Crystals of four elements: mean nearest-neighbour distance, density and formation energy

The table holds calculated mean nearest-neighbour distance, density and formation energy. It covers 8 crystals of four elements. The method is MACE-MPA-0+D3(BJ), and the program is MACE.

\begin{tabular}{lrrrr}
\hline
crystal & structure & mean nearest-neighbour distance (Å) & density (g/cm³) & formation energy (eV/atom) \\
\hline
LaY3Al4O12 & Im-3m & 2.01 & 5.721 & -3.4862 \\
TiSnPb2O6 & Amm2 & 2.06 & 8.455 & -2.0621 \\
Sr2ZrTiO6 & I4/m & 2.11 & 5.216 & -3.4241 \\
Ba3ZrTi2O9 & Cmmm & 2.16 & 6.041 & -3.3543 \\
Ba3HfTi2O9 & Cmmm & 2.17 & 6.833 & -3.4092 \\
CuBiSeO & P4/nmm & 2.42 & 8.941 & -0.7941 \\
Zn3BeCd4Se8 & Pm & 2.45 & 5.380 & -0.6025 \\
BiSb3Te4Se2 & R3m & 2.97 & 6.817 & -0.2195 \\
\hline
\end{tabular}

A higher formation energy tends to go with a larger mean nearest-neighbour distance. TiSnPb2O6 and Ba3HfTi2O9 run against this tendency. The formation energy of TiSnPb2O6 is higher, at −2.0621 eV/atom against −3.4092 eV/atom. Yet its mean nearest-neighbour distance is smaller, at 2.06 Å against 2.17 Å.

For the 3 crystals that contain selenium, the formation energy averages −0.5387 eV/atom. For all others it averages −3.1472 eV/atom. The formation energy ranges from −3.4862 eV/atom for LaY3Al4O12 to −0.2195 eV/atom for BiSb3Te4Se2.